Crystals of space group Pa-3: calculated elastic constant C11, shear modulus and maximum zone-centre phonon frequency without LO shift

This table lists 9 crystals of space group Pa-3 together with their elastic constant C11, shear modulus and maximum zone-centre phonon frequency without LO shift, each computed with PBEsol as implemented in VASP.

```
crystal  C11 (GPa)  shear modulus (GPa)  max. phonon at Γ, no LO shift (cm⁻¹)
PtAs2          326                   92                                280.80
RhSe2          239                   59                                235.41
RhTe2          210                   57                                202.04
PtP2           431                  125                                496.13
CuSe2          115                   31                                247.29
FeS2           456                  152                                441.49
PbO2           215                   59                                535.09
GaP            157                   58                                369.47
GeO2           458                  154                                684.59
```

GeO2 shows the highest maximum zone-centre phonon frequency without LO shift of the set (684.59 cm⁻¹). At the other end lies RhTe2, with 202.04 cm⁻¹. A higher shear modulus is, for the most part, accompanied by a higher maximum zone-centre phonon frequency without LO shift. Comparing FeS2 with PbO2 illustrates a departure from the trend. With a shear modulus of 152 GPa against 59 GPa, FeS2 might be expected to follow the pattern, yet its maximum zone-centre phonon frequency without LO shift of 441.49 cm⁻¹ is lower than the 535.09 cm⁻¹ found for PbO2. The shear modulus of FeS2 (152 GPa) is very close to that of GeO2 (154 GPa), whereas their maximum zone-centre phonon frequencies without LO shift are distinctly different, at 441.49 cm⁻¹ and 684.59 cm⁻¹ respectively.